# Table of band gap and effective electron mass for crystals that contain boron

Calculations with AM05, performed in Quantum ESPRESSO, yield the band gap and effective electron mass of the 7 crystals that contain boron listed below. The crystal structures had previously been relaxed with PBEsol. Not all of these crystals are necessarily accessible in practice. Calculations of this kind do not settle the question, and some of the crystals exist only on paper.

```
crystal           band gap (eV)  electron mass (mₑ)
GaBSO2 (Ima2)             1.562               0.363
NaBBr4 (Cmcm)             4.340               0.409
NaBCl4 (Cmcm)             5.626               0.467
RbBe2BO3F2 (R32)          6.266               0.551
CsBe2BO3F2 (R32)          6.276               0.509
KBe2BO3F2 (R32)           6.362               0.590
LiBe2BO3F2 (R32)          6.391               0.660
```

- Of all crystals listed, LiBe2BO3F2 has the largest effective electron mass (0.660 mₑ) and GaBSO2 the smallest (0.363 mₑ).
- A larger band gap goes, as a rule, with a larger effective electron mass.
- The tendency does not hold for CsBe2BO3F2 and RbBe2BO3F2. With a band gap of 6.276 eV, CsBe2BO3F2 exceeds RbBe2BO3F2 (6.266 eV), but the effective electron mass of CsBe2BO3F2, 0.509 mₑ, is smaller than that of RbBe2BO3F2, 0.551 mₑ.